In the table that follows, each of 8 point defects in crystals that contain indium is listed with its outward shift of the neighbours, defect formation energy and maximum shift of a host atom, as calculated in the unnamed plane-wave code with PBEsol.

```
crystal     crystal structure                                                defect  mean outward shift of neighbours (Å)  defect formation energy (eV)  max. shift of a host atom (Å)
ScInN2                   C2/m                          Sc vacancy, cell of 31 atoms                                 0.185                         8.991                          0.215
Sc5InN6                  P2/m     In-on-Sc antisite (site 2 of 3), cell of 24 atoms                                 0.057                         4.682                          0.069
Al2In2PN3                  Cm                    Al-on-P antisite, cell of 32 atoms                                 0.105                         3.950                          0.244
In2O3                    R-3c                           O vacancy, cell of 39 atoms                                −0.037                         3.719                          0.193
ZnIn2Te4                  I-4            In vacancy (site 1 of 2), cell of 34 atoms                                −0.485                         2.832                          0.508
In5Sn                     R32  In vacancy (next to 9 In and 3 Sn), cell of 23 atoms                                −0.067                         0.430                          0.138
LiInTe2                P4/mmm  Te vacancy (next to 2 In and 4 Li), cell of 31 atoms                                 0.197                        −0.006                          0.225
Sc3Ga2InN6                 Cm     Sc-on-Ga antisite (site 1 of 2), cell of 24 atoms                                 0.031                        −3.794                          0.087
```

If we compare the defect formation energy with the outward shift of the neighbours, no clear pattern emerges from these crystals. The outward shift of the neighbours ranges from −0.485 Å for the In vacancy in ZnIn2Te4 up to 0.197 Å for the Te vacancy in LiInTe2. The defects are neutral, and their energies refer to atoms exchanged with the pure elements.